## Point defects in crystals that contain nitrogen: outward shift of the neighbours and defect formation energy

The numbers below are calculated, not measured. They give outward shift of the neighbours and defect formation energy for 13 point defects in crystals that contain nitrogen, from PET-OMat-S runs in UPET 0.3.1.

```
crystal      crystal structure                                               defect  mean outward shift of neighbours (Å)  defect formation energy (eV)
YSc2Al2InN6                 P1           Sc vacancy (site 2 of 2), cell of 35 atoms                                  0.29                          9.03
Sc5InN6                  P-3m1           Sc vacancy (site 3 of 3), cell of 47 atoms                                  0.13                          9.11
TaNbN                     P3m1                  Nb-on-Ta antisite, cell of 27 atoms                                  0.03                          0.08
TiW2CN2                  P-6m2                   W-on-Ti antisite, cell of 24 atoms                                 -0.02                          2.67
Si2Ge3SnN8                  Pm    Sn-on-Si antisite (site 2 of 2), cell of 42 atoms                                  0.25                          3.69
Sc4AlInN6                 Cmmm    Al-on-Sc antisite (site 1 of 2), cell of 24 atoms                                 -0.07                          1.93
LiSi2N3                 Cmc2_1                         Si vacancy, cell of 35 atoms                                  0.20                         11.03
HfN                  NiAs type                          N vacancy, cell of 35 atoms                                  0.02                          3.41
Al2GaIn3N6                P3m1           In vacancy (site 3 of 3), cell of 35 atoms                                  0.10                          5.67
AlGaAsN                   P3m1            N vacancy (1-fold site), cell of 31 atoms                                 -0.15                          2.52
AlGa4InN6                   Cm           Ga vacancy (site 4 of 4), cell of 35 atoms                                  0.21                          6.99
Zr3Hf3C2N2                  Pm           Zr vacancy (next to 3 C), cell of 29 atoms                                  0.07                          4.50
HfTiN                     Cmmm  N vacancy (next to 2 Hf and 4 Ti), cell of 23 atoms                                  0.04                          4.19
```

If you sort by outward shift of the neighbours, the defect formation energy mostly rises along with it. A larger outward shift of the neighbours tends to mean a higher defect formation energy. Compare the Sn-on-Si antisite in Si2Ge3SnN8 with the Sc vacancy in Sc5InN6. The Sn-on-Si antisite in Si2Ge3SnN8 has a larger outward shift of the neighbours (0.25 Å against 0.13 Å). Its defect formation energy, though, is lower: 3.69 eV against 9.11 eV. For defect formation energy, the Si vacancy in LiSi2N3 is at the top with 11.03 eV. The Nb-on-Ta antisite in TaNbN is at the bottom with 0.08 eV. The defects are neutral. Their energies are for atoms exchanged with the pure elements.